## Computed minimum direct gap, electron affinity and ionisation energy of films that contain calcium

For 8 films that contain calcium, the minimum direct gap, electron affinity and ionisation energy were calculated with r2SCAN using the unnamed code, and the results are collected in the table. The calculations started from crystal structures that had been relaxed with PBE.

\begin{tabular}{lrrrrr}
\hline
crystal & crystal structure & film & minimum direct gap (eV) & electron affinity (eV) & ionisation energy (eV) \\
\hline
CaZn2Sb2(10-11) & – & 14 Å, Zn at the surface & 0.774 & 3.5 & 4.14 \\
Ca2Zn3SnSb4(10-11) & – & 14 Å, Sn at the surface & 0.686 & 3.2 & 3.90 \\
BaCaGa4P4(11-20) & P-3m1 & 7.9 Å & 0.753 & 3.1 & 3.38 \\
Ca2Zn3CdSb4(10-11) & – & 14 Å, Cd at the surface & 0.802 & 3.4 & 4.10 \\
Ca2MgZn3Sb4(10-11) & – & 14 Å, Mg at the surface & 0.778 & 2.8 & 3.62 \\
SrCaTi2O6(100) & I-42m & 10.9 Å & 2.974 & 3.5 & 6.50 \\
CaLiAs(10-10) & P-62m & 6.2 Å & 0.854 & 2.3 & 3.18 \\
CaTiTeO2(11-20) & P3m1 & 3.7 Å & 1.956 & 3.1 & 4.95 \\
\hline
\end{tabular}

Crystals with a higher ionisation energy mostly had a larger electron affinity as well. Against this tendency, CaTiTeO2(11-20) had a higher ionisation energy than Ca2Zn3CdSb4(10-11) (4.95 eV against 4.10 eV) but an electron affinity that was smaller (3.1 eV against 3.4 eV).